Mean nearest-neighbour distance and work function calculated for films that contain niobium

We calculated the mean nearest-neighbour distance and work function of 10 films that contain niobium with PBE, using GPAW, and collect the results in the table below.

\begin{tabular}{lrrrr}
\hline
crystal & crystal structure & film & mean nearest-neighbour distance (Å) & work function (eV) \\
\hline
ScNbRu2(110) & – & 9 Å, Nb at the surface & 2.653 & 4.5 \\
NbVAs4(010) & Cm & 6.7 Å & 2.518 & 4.5 \\
TaNbP4(010) & Cm & 8.2 Å & 2.414 & 4.5 \\
NbV(010) & – & 14 Å, V at the surface & 2.654 & 4.5 \\
TaNbAsP(010) & Pc & 14.5 Å & 2.530 & 4.2 \\
Nb3V2B5(001) & – & 8 Å, V at the surface & 2.033 & 4.1 \\
ZrNbC2(001) & – & 9 Å, Nb at the surface & 2.178 & 3.9 \\
Ta3Nb2C5(11-20) & – & 8 Å, Nb at the surface & 2.155 & 3.7 \\
TiNbC(11-20) & P3m1 & 4.6 Å & 2.049 & 3.5 \\
NbB(001) & – & 8 Å, Nb at the surface & 2.065 & 3.4 \\
\hline
\end{tabular}

A mean work function of 3.7 eV is found for the 3 crystals that contain carbon, and one of 4.2 eV for all others. A larger mean nearest-neighbour distance is, for most of the crystals, accompanied by a larger work function. Comparing TaNbAsP(010) and TaNbP4(010) shows a deviation from this behaviour, since TaNbAsP(010) combines a larger mean nearest-neighbour distance (2.530 Å against 2.414 Å) with a work function that is smaller (4.2 eV against 4.5 eV).